Computed formation energy, maximum zone-centre phonon frequency without LO shift and minimum optical phonon frequency of crystals that contain barium

This page collects the formation energy, maximum zone-centre phonon frequency without LO shift and minimum optical phonon frequency of 9 crystals that contain barium, as calculated with MACE-MPA-0 in MACE.

```json
[
  {"crystal": "BaAl2RuO6", "structure": "R32", "formation energy (eV/atom)": -2.080, "max. phonon at Γ, no LO shift (cm⁻¹)": 777, "min. optical phonon at Γ (cm⁻¹)": -268},
  {"crystal": "Ba2Ca2CdPd3O8", "structure": "P4/mmm", "formation energy (eV/atom)": -1.710, "max. phonon at Γ, no LO shift (cm⁻¹)": 658, "min. optical phonon at Γ (cm⁻¹)": -82},
  {"crystal": "BaSrGe2S6", "structure": "P-6m2", "formation energy (eV/atom)": -0.893, "max. phonon at Γ, no LO shift (cm⁻¹)": 303, "min. optical phonon at Γ (cm⁻¹)": -56},
  {"crystal": "BaHf2PbO6", "structure": "Amm2", "formation energy (eV/atom)": -3.127, "max. phonon at Γ, no LO shift (cm⁻¹)": 715, "min. optical phonon at Γ (cm⁻¹)": -28},
  {"crystal": "BaSc2Si2O8", "structure": "P-3c1", "formation energy (eV/atom)": -3.294, "max. phonon at Γ, no LO shift (cm⁻¹)": 1063, "min. optical phonon at Γ (cm⁻¹)": 35},
  {"crystal": "BaCa2PbO", "structure": "P4/mmm", "formation energy (eV/atom)": -1.471, "max. phonon at Γ, no LO shift (cm⁻¹)": 230, "min. optical phonon at Γ (cm⁻¹)": 52},
  {"crystal": "BaZrSi2", "structure": "Amm2", "formation energy (eV/atom)": -0.379, "max. phonon at Γ, no LO shift (cm⁻¹)": 322, "min. optical phonon at Γ (cm⁻¹)": 88},
  {"crystal": "Ba2SrTi3O9", "structure": "P3m1", "formation energy (eV/atom)": -3.248, "max. phonon at Γ, no LO shift (cm⁻¹)": 782, "min. optical phonon at Γ (cm⁻¹)": 93},
  {"crystal": "BaSrGe2O6", "structure": "P4/mmm", "formation energy (eV/atom)": -2.274, "max. phonon at Γ, no LO shift (cm⁻¹)": 617, "min. optical phonon at Γ (cm⁻¹)": 118}
]
```

Of all the entries, BaZrSi2 comes out with the highest formation energy (-0.379 eV/atom) and BaSc2Si2O8 with the lowest formation energy (-3.294 eV/atom). Crystals with a higher formation energy mostly show a lower maximum zone-centre phonon frequency without LO shift, with some exceptions. Comparing BaZrSi2 and BaCa2PbO shows an exception. The formation energy is higher for BaZrSi2 (-0.379 eV/atom) than for BaCa2PbO (-1.471 eV/atom). The maximum zone-centre phonon frequency without LO shift, however, is higher for BaZrSi2 (322 cm⁻¹) than for BaCa2PbO (230 cm⁻¹). As is usual, the table gives imaginary phonon frequencies as negative values. Any structure with such a value is not stable in this form.